**Densities of crystals of two elements**

What follows is a table of densities for 13 crystals of two elements, computed with RPBE+D3 in VASP. The mean atomic mass is fixed by the formula, so it is not something the calculations produced.

```
crystal             density (g/cm³)  mean atomic mass (u)
TlBi2 (P6/mmm)                 10.4                207.45
ErBi (rock salt)                9.6                188.12
Ta2N (CdI2 type)               15.7                125.30
InPd (CsCl type)               10.2                110.62
Cu3Au (Cu3Au type)             12.0                 96.90
KI (rock salt)                  2.9                 83.00
HfO2 (Pca2_1)                  10.4                 70.16
KBr (rock salt)                 2.5                 59.50
WO3 (P4/nmm)                    6.7                 57.96
CaCl2 (rutile)                  2.1                 36.99
ScF3 (ReO3 type)                2.5                 25.49
MgO2 (Pa-3)                     3.2                 18.77
LiH (CsCl type)                 0.9                  3.97
```

The density ranges from 0.9 g/cm³ for LiH up to 15.7 g/cm³ for Ta2N. The mean atomic mass and the density mostly move together in this table, with a higher mean atomic mass usually meaning a higher density. Compare ErBi with Cu3Au: the mean atomic mass is 188.12 u for ErBi and 96.90 u for Cu3Au, so ErBi has the higher mean atomic mass. Even so, its density of 9.6 g/cm³ is lower than the 12.0 g/cm³ of Cu3Au. ErBi has the heavier atoms, yet it is the less dense of the two. That is because its volume per atom is larger: 32.7 Å³ for ErBi compared with 13.5 Å³ for Cu3Au. Since density is mean atomic mass divided by volume per atom, this is enough to account for it.